Computed density of states near the Fermi level and mean nearest-neighbour distance for films that contain manganese

For 18 films that contain manganese, the density of states near the Fermi level and mean nearest-neighbour distance were calculated with PBEsol using GPAW 26.7.0, and the results are collected in the table below.

\begin{tabular}{lrrrr}
\hline
crystal & crystal structure & film & DOS within 0.2 eV of the Fermi level (states/eV per atom) & mean nearest-neighbour distance (Å) \\
\hline
VMnO4(100) & Cmmm & 6.3 Å & 0.411 & 1.810 \\
MnCdTe2(11-20) & P-3m1 & 6.2 Å & 0.430 & 2.716 \\
MnS2(001) & Fd-3m & 9.3 Å & 0.449 & 2.247 \\
MnCrAl2Ge2(100) & – & 8 Å, Cr at the surface & 0.545 & 2.482 \\
MnSe(001) & rock salt & 10.5 Å & 0.591 & 2.578 \\
MnSi(001) & P2\_13 & 6.7 Å & 0.600 & 2.333 \\
MnNi2Sb(110) & Heusler & 8.4 Å & 0.636 & 2.498 \\
MnFeCoPt(110) & P4mm & 4.0 Å & 0.651 & 2.422 \\
MnCoSi(010) & Pnma & 7.2 Å & 0.682 & 2.311 \\
MnAs(001) & Pnma & 8.9 Å & 0.704 & 2.364 \\
Mn3BP2(100) & – & 8 Å, B at the surface & 0.724 & 2.150 \\
MnFeGe2(100) & P2\_1 & 13.9 Å & 0.725 & 2.381 \\
Mn3AsP2(100) & – & 8 Å, As at the surface & 0.847 & 2.296 \\
MnCoGe(11-20) & P6\_3/mmc & 6.0 Å & 0.917 & 2.410 \\
V2MnCo(110) & P4/mmm & 4.0 Å & 0.963 & 2.310 \\
VMnSi4(100) & C2/m & 3.8 Å & 0.972 & 2.437 \\
Ti2Nb5Mn3(010) & – & 11 Å, Ti at the surface & 1.077 & 2.560 \\
Mn3Sn(0001) & P6\_3/mmc & 4.2 Å & 1.357 & 2.507 \\
\hline
\end{tabular}

No clear connection between the mean nearest-neighbour distance and the density of states near the Fermi level can be discerned in these data. Among these crystals, the density of states near the Fermi level is highest for Mn3Sn(0001) (1.357 states/eV per atom) and lowest for VMnO4(100) (0.411 states/eV per atom).